# Formation energy and longitudinal speed of sound for a set of crystals that contain antimony

This table contains 8 crystals that contain antimony and their formation energy and longitudinal speed of sound, each calculated with PBE in CP2K.

```
crystal       structure  formation energy (eV/atom)  longitudinal speed of sound (km/s)
InSbAsN            P3m1                      0.3589                               3.941
GaIn2Sb2P          P3m1                     -0.1452                               3.897
ScSb          rock salt                     -0.9830                               4.630
Lu2InSbO6            R3                     -2.3243                               4.973
K2TaSbO6          Fm-3m                     -2.0117                               7.128
GaIn2Sb2N          P3m1                      0.1802                               3.628
LuNiSb     half-Heusler                     -0.8411                               4.311
NaSbS2             R-3m                     -0.6517                               4.642
```

In most cases, a higher longitudinal speed of sound goes with a lower formation energy. InSbAsN and GaIn2Sb2P run against this tendency: InSbAsN has the higher longitudinal speed of sound (3.941 km/s against 3.897 km/s), yet its formation energy is higher (0.3589 eV/atom against -0.1452 eV/atom). The formation energy ranges from -2.3243 eV/atom for Lu2InSbO6 to 0.3589 eV/atom for InSbAsN.